All 9 scandium vacancies in the table were calculated in Quantum ESPRESSO with PBE, and the defect formation energy, maximum shift of a host atom and outward shift of the neighbours given are the resulting values.

| crystal | crystal structure | defect | defect formation energy (eV) | max. shift of a host atom (Å) | mean outward shift of neighbours (Å) |
|---|---|---|---|---|---|
| ScCo2 | cubic Laves | Sc vacancy, cell of 23 atoms | 1.6 | 0.36 | 0.0 |
| ScZr | P3m1 | Sc vacancy (site 2 of 5), cell of 39 atoms | 2.3 | 0.12 | 0.0 |
| ScCuS2 | P3m1 | Sc vacancy, cell of 35 atoms | 6.1 | 0.09 | 0.0 |
| Sc2AlN3 | P2/m | Sc vacancy (site 3 of 3), cell of 23 atoms | 9.4 | 0.14 | 0.1 |
| Sc4GaN5 | R-3m | Sc vacancy (site 2 of 2), cell of 39 atoms | 8.9 | 0.12 | 0.1 |
| Y3Sc4InN8 | Pm | Sc vacancy (site 3 of 4), cell of 31 atoms | 8.6 | 0.22 | 0.2 |
| ScNi2Si2 | I4/mmm | Sc vacancy, cell of 24 atoms | 4.0 | 0.05 | 0.0 |
| YSc2N3 | P-3m1 | Sc vacancy (site 2 of 3), cell of 35 atoms | 9.4 | 0.17 | 0.2 |
| ScN | rock salt | Sc vacancy, cell of 53 atoms | 9.1 | 0.14 | 0.1 |

- The mean defect formation energy is 9.1 eV for the 5 crystals that contain nitrogen and 3.5 eV for all the others.
- Crystals with a higher defect formation energy mostly show a larger outward shift of the neighbours as well, with some exceptions.
- This does not hold for the Sc vacancy in Sc2AlN3 and the Sc vacancy in Y3Sc4InN8. The defect formation energy of the Sc vacancy in Sc2AlN3 is higher (9.4 eV against 8.6 eV), but its outward shift of the neighbours of 0.1 Å is smaller than the 0.2 Å of the Sc vacancy in Y3Sc4InN8.

These are neutral defects. Their energies assume that atoms are exchanged with the pure elements.